The table lists 7 films with (010) faces that contain germanium with their ionisation energy, electron affinity and minimum direct gap. All values come from r2SCAN calculations run in GPAW. The structures were relaxed beforehand. That was done with PBEsol.

```
crystal       crystal structure                               film  ionisation energy (eV)  electron affinity (eV)  minimum direct gap (eV)
GeSnO4(010)                Cmmm                             13.1 Å                    7.78                     6.3                     1.52
Si3GeBr(010)                  –  13 Å, H-capped, Br at the surface                    5.50                     4.8                     0.75
Cu2GeS3(010)                 Cc                             16.7 Å                    5.21                     4.6                     0.61
Ge5Sn(010)                 Imm2                   18.5 Å, H-capped                    4.29                     3.9                     0.54
Si3GeH(010)                   –   13 Å, H-capped, H at the surface                    4.59                     3.8                     0.90
Si3Ge(010)               Pmn2_1                    7.8 Å, H-capped                    4.90                     3.5                     1.41
Si5Ge(010)                 Imm2                    5.8 Å, H-capped                    4.87                     3.2                     1.71
```

- GeSnO4(010) has the largest electron affinity here, 6.3 eV. Si5Ge(010) has the smallest, 3.2 eV.
- Now compare the ionisation energy with the electron affinity. Crystals whose ionisation energy is higher mostly have a larger electron affinity too. This is a tendency, not a strict rule.
- Not every pair follows this. For Si3Ge(010), the ionisation energy is 4.90 eV, above the 4.29 eV of Ge5Sn(010). But the electron affinity of Si3Ge(010) is 3.5 eV, which is smaller than the 3.9 eV of Ge5Sn(010).